None of the values in this table are measured. The mean nearest-neighbour distance, bulk modulus and longitudinal speed of sound of these 12 crystals that contain gold come from PET-OMat-S calculations carried out in UPET. Unlike the other columns, the mean atomic mass needs no calculation, since the formula alone fixes it.

| crystal | structure | mean nearest-neighbour distance (Å) | bulk modulus (GPa) | mean atomic mass (u) | longitudinal speed of sound (km/s) |
|---|---|---|---|---|---|
| CoCu2AuSn4 | P3m1 | 2.6149 | 84 | 107.23 | 3.660 |
| Mn2NiAuSb2 | R3m | 2.5915 | 89 | 101.51 | 3.856 |
| La2CuAu | P4/mmm | 3.2118 | 58 | 134.58 | 3.133 |
| InNiAu2 | P4/mmm | 2.8787 | 126 | 141.86 | 3.433 |
| ZnAgAuGeTe4 | P2 | 2.7020 | 43 | 119.16 | 3.187 |
| NiCuAg2Au4Sn4 | C2/m | 2.7403 | 75 | 133.39 | 2.976 |
| Au4AsP5 | Cm | 2.2992 | 80 | 101.77 | 3.736 |
| MnZn2Au | P4/mmm | 2.6882 | 100 | 95.67 | 3.756 |
| Au4As5P | Cm | 2.4310 | 64 | 119.35 | 3.216 |
| Al2AuPt | P2_1/c | 2.5449 | 118 | 111.50 | 3.883 |
| Cu3Au | Cu3Au type | 2.6649 | 141 | 96.90 | 4.046 |
| Au2O3 | Fdd2 | 2.0000 | 80 | 88.39 | 3.525 |

The bulk modulus runs from 43 GPa for ZnAgAuGeTe4 up to 141 GPa for Cu3Au. A higher longitudinal speed of sound usually goes with a higher bulk modulus in this table. This is a tendency, and it has exceptions. Mn2NiAuSb2 and InNiAu2 run against this: Mn2NiAuSb2 has the higher longitudinal speed of sound (3.856 km/s against 3.433 km/s), yet its bulk modulus is lower (89 GPa against 126 GPa). ZnAgAuGeTe4 and NiCuAg2Au4Sn4 form another exception. ZnAgAuGeTe4 has the higher longitudinal speed of sound (3.187 km/s against 2.976 km/s), yet its bulk modulus is lower, with 43 GPa compared with 75 GPa for NiCuAg2Au4Sn4.